### Computed density and volume per atom for a set of crystals that contain vanadium

Calculated values of the density and volume per atom are presented for 11 crystals that contain vanadium. The calculations were carried out with Quantum ESPRESSO at the LDA level. The mean atomic mass listed in the table is obtained from the composition alone and not from the calculations.

```
crystal	density (g/cm³)	mean atomic mass (u)	volume per atom (Å³)
Hf3VN4 (Imm2)	12.764	80.31	10.447
Ta2VN3 (P-6)	12.240	75.81	10.284
V3Ir (Pm-3n)	11.098	86.26	12.907
ZrTaV4 (F-43m)	8.911	79.32	14.782
TaVO4 (Pmn2_1)	7.784	49.31	10.521
NbVN2 (P-6m2)	7.611	42.97	9.374
VMoC2 (P-3m1)	7.439	42.73	9.538
VCr (CsCl type)	7.385	51.47	11.573
TiVCo2Si2 (P2_1/m)	6.393	45.47	11.812
TiVCN (P4/mmm)	5.829	31.21	8.890
Ba2TiVS6 (P-3m1)	4.557	56.58	20.619
```

Of the crystals considered, Hf3VN4 has the highest density, at 12.764 g/cm³, whereas Ba2TiVS6 has the lowest, at 4.557 g/cm³. A higher density is, for the most part, accompanied by a higher mean atomic mass. Comparing NbVN2 with Ba2TiVS6 illustrates a departure from the trend. With a density of 7.611 g/cm³ against 4.557 g/cm³, NbVN2 might be expected to follow the pattern, yet its mean atomic mass of 42.97 u is lower than the 56.58 u found for Ba2TiVS6. Although its atoms are heavier, Ba2TiVS6 is the less dense of the two because they occupy more space, with a volume per atom of 20.619 Å³ against 9.374 Å³ for NbVN2. A mean density of 5.593 g/cm³ is obtained for the 3 crystals that contain titanium, as opposed to 9.404 g/cm³ for the rest of the set.

Volumes obtained with LDA tend to fall slightly below experimental values, so the corresponding densities are somewhat overestimated.